### Calculated densities of crystals that contain carbon

Listed below are 7 crystals that contain carbon with their densities, as computed with revPBE in GPAW. The mean atomic mass given in the table derives from the formula alone.

```
crystal    structure  mean atomic mass (u)  density (g/cm³)
WC           WC type                  97.9            15.31
SiC      zinc blende                  20.0             3.12
TiC          WC type                  29.9             4.52
SiC           P6_3mc                  20.0             3.13
HfC        rock salt                  95.3            12.36
NbC        rock salt                  52.5             7.69
SiC         wurtzite                  20.0             3.12
```

The 3 crystals in the table that contain silicon differ in mean density from the others: 3.12 g/cm³ compared with 9.97 g/cm³. Where the density is higher, the mean atomic mass is mostly higher too. The relation used is density = 1.6605 × (mean atomic mass / volume per atom), where the mass is in u, the volume in Å³ and the density in g/cm³.